## A table of minimum direct gap, electron affinity, ionisation energy and surface energy for films that contain arsenic

Listed in the table are the minimum direct gap, electron affinity, ionisation energy and surface energy of 14 films that contain arsenic, computed with PBEsol using the SIESTA code.

| crystal | crystal structure | film | minimum direct gap (eV) | electron affinity (eV) | ionisation energy (eV) | surface energy (J/m²) |
|---|---|---|---|---|---|---|
| Al2GaAs2P(11-20) | P3m1 | 5.9 Å | 0.4 | 4.98 | 5.3 | 0.904 |
| AlGa2AsP2(100) | I-4m2 | 3.9 Å | 1.9 | 3.56 | 5.3 | 0.731 |
| Ga3As2P(010) | Imm2 | 11.8 Å | 1.5 | 4.01 | 5.0 | 0.713 |
| GaAs(11-20) | wurtzite | 10.0 Å | 1.5 | 3.75 | 5.1 | 0.632 |
| InBAsP(100) | Pmn2_1 | 3.7 Å | 1.7 | 4.10 | 5.4 | 0.622 |
| Ga3SbAs2(11-20) | P3m1 | 8.2 Å | 1.2 | 3.88 | 4.7 | 0.588 |
| GaIn4As4P(11-20) | R3m | 8.4 Å | 1.1 | 3.85 | 5.0 | 0.569 |
| Ga3InSbAs3(010) | Cm | 8.3 Å | 1.2 | 3.84 | 4.8 | 0.567 |
| AlGa2SbAs2(11-20) | P3m1 | 4.1 Å | 1.6 | 3.52 | 5.1 | 0.559 |
| GaInSbAs(11-20) | P3m1 | 6.4 Å | 1.1 | 4.27 | 5.0 | 0.526 |
| Al2BiAs(11-20) | R3m | 8.5 Å | 1.1 | 3.92 | 4.6 | 0.521 |
| In3Sb2As(11-20) | P3m1 | 6.8 Å | 0.6 | 4.40 | 4.7 | 0.496 |
| Ga2InSbAs2(11-20) | P3m1 | 4.3 Å | 1.6 | 3.60 | 5.0 | 0.416 |
| AlGaAsN(11-20) | P3m1 | 3.6 Å | 2.2 | 3.15 | 5.4 | 0.281 |

As a rule, though not without exceptions, the crystals whose electron affinity is larger have a smaller minimum direct gap. Not every pair follows this pattern. Compare InBAsP(100) and Ga3InSbAs3(010): InBAsP(100) has the larger electron affinity, 4.10 eV to 3.84 eV, and still its minimum direct gap, 1.7 eV, is larger than the 1.2 eV of Ga3InSbAs3(010).

Another exception is found with Ga3As2P(010) and GaIn4As4P(11-20). Ga3As2P(010) has the larger electron affinity of the two (4.01 eV against 3.85 eV), yet its minimum direct gap is larger than that of GaIn4As4P(11-20) (1.5 eV against 1.1 eV). The minimum direct gap ranges from 0.4 eV for Al2GaAs2P(11-20) up to 2.2 eV for AlGaAsN(11-20).